# Table of mean nearest-neighbour distance and density for crystals that contain zinc

I used UPET with PET-OMat-S+D3(BJ) to calculate the mean nearest-neighbour distance and density of 11 crystals that contain zinc, and the table lists the results. I obtained the mean atomic mass from the formula, not from the calculations.

```
crystal              mean nearest-neighbour distance (Å)  density (g/cm³)  mean atomic mass (u)
ZnCl2 (Pnnm)                                       2.409             3.65                 45.43
Zn2PCl (P3m1)                                      2.341             3.70                 49.30
ZnCd2Cl6 (C2/m)                                    2.552             3.88                 55.88
ZnGeP2 (Pna2_1)                                    2.328             4.20                 49.99
MgZn2Si3N6 (Cm)                                    1.781             4.24                 26.95
Mg3Zn3Hg2Se4S4 (P1)                                2.413             4.89                 69.65
ZnAlGaO4 (Imma)                                    1.945             5.31                 32.30
Cu2ZnSnSe4 (I-42m)                                 2.427             5.69                 78.38
Zn3HgSe2S2 (Cm)                                    2.387             5.71                 77.35
ZnSnO2 (Pm)                                        2.073             6.03                 54.02
MgHf2ZnO6 (R3)                                     2.027             7.83                 54.27
```

Where one crystal has a higher mean atomic mass than another, its mean nearest-neighbour distance is in most cases larger too. MgHf2ZnO6 does not fit this tendency: its mean atomic mass is higher than that of ZnCl2 (54.27 u against 45.43 u), yet its mean nearest-neighbour distance is smaller (2.027 Å against 2.409 Å). Zn3HgSe2S2 and ZnCd2Cl6 form another exception. In my results the mean atomic mass of Zn3HgSe2S2 is 77.35 u and that of ZnCd2Cl6 is 55.88 u, making it the higher mean atomic mass of the two. The mean nearest-neighbour distance of Zn3HgSe2S2, however, is 2.387 Å, which is smaller than the 2.552 Å found for ZnCd2Cl6. The mean nearest-neighbour distance is largest for ZnCd2Cl6 and smallest for MgZn2Si3N6, with values of 2.552 Å and 1.781 Å.